Computed electron affinity and ionisation energy of single layers

The table below lists the electron affinity and ionisation energy of 10 single layers, calculated with TPSS in VASP 6.6.1. Structural relaxation was done separately, with PBE, prior to the calculations reported here.

\begin{tabular}{lrr}
\hline
crystal & electron affinity (eV) & ionisation energy (eV) \\
\hline
MgCdCl4 & 3.595 & 8.0 \\
ZrHfS4 & 5.253 & 6.5 \\
HfS2 & 5.116 & 6.5 \\
PtSnS4 & 4.840 & 6.2 \\
Ga2SeS & 3.895 & 6.1 \\
GaSe & 3.913 & 5.9 \\
Zr2Hf2Se5S3 & 5.144 & 5.9 \\
ZrHfSe4 & 5.107 & 5.7 \\
SnO & 2.684 & 5.1 \\
SbAsTe2Se & 4.330 & 4.7 \\
\hline
\end{tabular}

At 8.0 eV, the ionisation energy of MgCdCl4 is the highest listed, whereas that of SbAsTe2Se, at 4.7 eV, is the lowest. Whatever the ionisation energy, the electron affinity varies without any evident dependence on it in this set.